Computed electron affinity, mean nearest-neighbour distance and minimum direct gap for films with (11-20) faces that contain phosphorus

The following table gives the electron affinity, mean nearest-neighbour distance and minimum direct gap for 10 films with (11-20) faces that contain phosphorus. Every entry is the result of a PBEsol calculation performed with VASP 6.6.1.

```
crystal            crystal structure    film  electron affinity (eV)  mean nearest-neighbour distance (Å)  minimum direct gap (eV)
GaInAsP(11-20)                   R3m   6.1 Å                    4.80                                2.433                      0.6
AlP(11-20)                  wurtzite   5.8 Å                    4.55                                2.332                      1.5
YZnPO(11-20)                    R-3m   5.8 Å                    3.13                                2.259                      1.2
In3SbP2(11-20)                  P3m1   4.3 Å                    3.64                                2.541                      1.7
Al5As3P2(11-20)                  R3m   5.9 Å                    5.19                                2.394                      0.3
GaP(11-20)                  wurtzite   5.7 Å                    4.65                                2.326                      1.5
AlGa4As3P2(11-20)                R3m   3.9 Å                    3.77                                2.339                      1.8
Cd2PCl(11-20)                   P3m1   4.3 Å                    3.77                                2.455                      2.3
ZnAlPS(11-20)                    R3m  17.2 Å                    4.05                                2.304                      2.1
Al2AsP(11-20)                    R3m   3.9 Å                    3.82                                2.329                      2.2
```

For these crystals, mean nearest-neighbour distance and electron affinity seem to vary independently of one another. The mean nearest-neighbour distance ranges from 2.259 Å for YZnPO(11-20) to 2.541 Å for In3SbP2(11-20).